Density of states near the Fermi level, distance to the site's neighbours and change in volume per atom in point defects in crystals that contain carbon

This table covers 8 point defects in crystals that contain carbon. It shows density of states near the Fermi level, distance to the site's neighbours and change in volume per atom. Each value is an r2SCAN+SOC result from the unnamed code.

| crystal | crystal structure | defect | DOS within 0.4 eV of the Fermi level (states/eV per atom) | mean distance to neighbours (Å) | change in volume (%) |
|---|---|---|---|---|---|
| Ta2GaC | P6_3/mmc | Pb-doped, cell of 32 atoms | 0.366 | 3.009 | 1.778 |
| Y8C3N | R-3m | 3.12% Hf | 0.698 | 2.208 | -1.077 |
| TaC | rock salt | 6.25% Al | 0.311 | 2.176 | -0.776 |
| Ti2AlC | P6_3/mmc | V-doped, cell of 32 atoms | 0.372 | 2.030 | -1.007 |
| YC2 | I4/mmm | Hf-doped, cell of 24 atoms | 0.246 | 2.511 | -3.144 |
| Nb2AlC | P6_3/mmc | 12.5% Cd | 0.364 | 3.020 | 1.165 |
| TaNb2C3 | P2/m | Ti-doped, cell of 24 atoms | 0.335 | 2.215 | -0.632 |
| Nb2AlMo2C3 | P6_3/mmc | 25% Cd | 0.417 | 3.081 | 1.009 |

Compare change in volume per atom with density of states near the Fermi level. No clear pattern emerges in this table. Density of states near the Fermi level spans from 0.246 states/eV per atom for Hf-doped YC2 to 0.698 states/eV per atom for Y8C3N with 3.12% Hf. So Y8C3N with 3.12% Hf has the highest density of states near the Fermi level and Hf-doped YC2 the lowest density of states near the Fermi level.